We calculate the density of states near the Fermi level and Fermi velocity of 6 crystals with the rock-salt structure with PBE, using GPAW 26.7.0, and collect the results in the table below. We first relax all structures with LDA and then run the calculations on them. We compute the mean atomic mass from the formula rather than from the simulations.

| crystal | DOS within 0.2 eV of the Fermi level (states/eV per atom) | mean atomic mass (u) | mean Fermi velocity (×10⁵ m/s) |
|---|---|---|---|
| TiN | 0.396 | 31 | 7.404 |
| GeC | 0.398 | 42 | 6.869 |
| NbC | 0.356 | 52 | 8.254 |
| NbN | 0.426 | 53 | 9.062 |
| NbP | 0.701 | 62 | 6.958 |
| NbAs | 0.836 | 84 | 5.575 |

The density of states near the Fermi level and the mean atomic mass tend to move together: where the density of states near the Fermi level is higher, the mean atomic mass is usually higher too. TiN departs from this tendency. Its density of states near the Fermi level is higher than that of NbC (0.396 states/eV per atom against 0.356 states/eV per atom), but its mean atomic mass is lower (31 u against 52 u). NbAs has the highest density of states near the Fermi level in the table (0.836 states/eV per atom), and NbC has the lowest density of states near the Fermi level (0.356 states/eV per atom). Along the series NbN 0.426 states/eV per atom, NbP 0.701 states/eV per atom, NbAs 0.836 states/eV per atom, where only one element moves down its group, the density of states near the Fermi level rises at each step.